This table holds the change in volume per atom and distance to the site's neighbours for 9 point defects in crystals that contain oxygen. None of it is measured: the numbers were computed with PET-OMat-S+D3(BJ), using UPET 0.3.1.

| crystal | crystal structure | defect | change in volume (%) | mean distance to neighbours (Å) |
|---|---|---|---|---|
| Li2TaNbO6 | R3 | W-doped, cell of 40 atoms | −1.02 | 1.9616 |
| SiGeSn2O8 | Cmm2 | Ga-doped, cell of 48 atoms | −0.98 | 1.9964 |
| TaVO5 | P2_1/m | 5% N | 0.42 | 1.9812 |
| HfO2 | P2_1/c | 12.5% N | 0.63 | 2.2149 |
| RbAuO | I4/mmm | 25% F | 3.12 | 2.6373 |
| Mg2Ti3O8 | P6_3mc | Ag-doped, cell of 26 atoms | 3.34 | 2.1221 |
| In2O3 | R-3c | 12.5% Ce | 3.51 | 2.3376 |
| MgZnH4O4 | C2/m | Sb-doped, cell of 40 atoms | 4.27 | 2.3099 |
| Mg2As2O7 | C2/m | 7.14% P | 6.11 | 2.2357 |

Crystals with a larger change in volume per atom tend to have a larger distance to the site's neighbours as well, though this is a tendency and not a strict rule. Take Mg2As2O7 with 7.14% P (change in volume per atom 6.11 %, distance to the site's neighbours 2.2357 Å) and RbAuO with 25% F (change in volume per atom 3.12 %, distance to the site's neighbours 2.6373 Å). The first has the larger change in volume per atom, but its distance to the site's neighbours is smaller, which goes against the trend. The distance to the site's neighbours ranges from 1.9616 Å for W-doped Li2TaNbO6 up to 2.6373 Å for RbAuO with 25% F.